The table below lists the lattice parameter a and transverse speed of sound of 14 crystals with the cubic perovskite structure, all calculated with PET-OMat-S in UPET.

```
crystal  a (Å)  transverse speed of sound (km/s)
CsSrI3    6.48                             1.189
CsPbBr3   6.01                             1.337
CsSnBr3   5.90                             1.454
CsHgCl3   5.40                             1.520
CsPbCl3   5.73                             1.545
SrAuH3    3.97                             1.751
CsCuCl3   4.98                             2.124
SmAgO3    4.05                             2.312
SrRuO3    3.97                             3.107
YVO3      3.89                             3.323
SrNbO3    4.09                             3.583
KVH3      3.92                             3.633
LiTaO3    3.96                             4.033
VAlO3     3.64                             4.577
```

Crystals with a higher transverse speed of sound mostly had a smaller lattice parameter a. One case ran the other way: SrNbO3, with the higher transverse speed of sound (3.583 km/s against 1.751 km/s for SrAuH3), had a lattice parameter a of 4.09 Å, larger than the 3.97 Å of SrAuH3. The mean transverse speed of sound was 1.528 km/s among the 6 crystals that contain caesium and 3.290 km/s among the rest. At the top of the range for transverse speed of sound stood VAlO3 with 4.577 km/s, and at the bottom stood CsSrI3 with 1.189 km/s.